**Minimum direct gaps in a set of crystals of space group P3m1 that contain nitrogen**

Calculations with PBEsol, performed in PySCF, provide the minimum direct gaps of the 11 crystals of space group P3m1 that contain nitrogen tabulated below. Prior to these calculations, the structures had been relaxed with r2SCAN. Unlike the other columns, the mean atomic mass is derived from the formula alone and not from the calculations.

```
crystal,minimum direct gap (eV),mean atomic mass (u)
HfZnN2,2.51,68.0
ZrZnN2,2.63,46.2
Al3GaIn2N6,0.78,38.7
TiZnN2,1.34,35.3
InB2PN2,0.34,32.6
Al5InN6,1.51,27.8
GaB2PN2,1.19,25.1
Al5GaN6,3.45,24.1
ScBN2,1.94,20.9
B3P2N,1.09,18.1
AlBN2,4.50,16.5
```

The largest minimum direct gap in the table belongs to AlBN2 (4.50 eV), whereas the smallest minimum direct gap is found for InB2PN2 (0.34 eV). Knowledge of the mean atomic mass of a crystal in this table gives little indication of its minimum direct gap.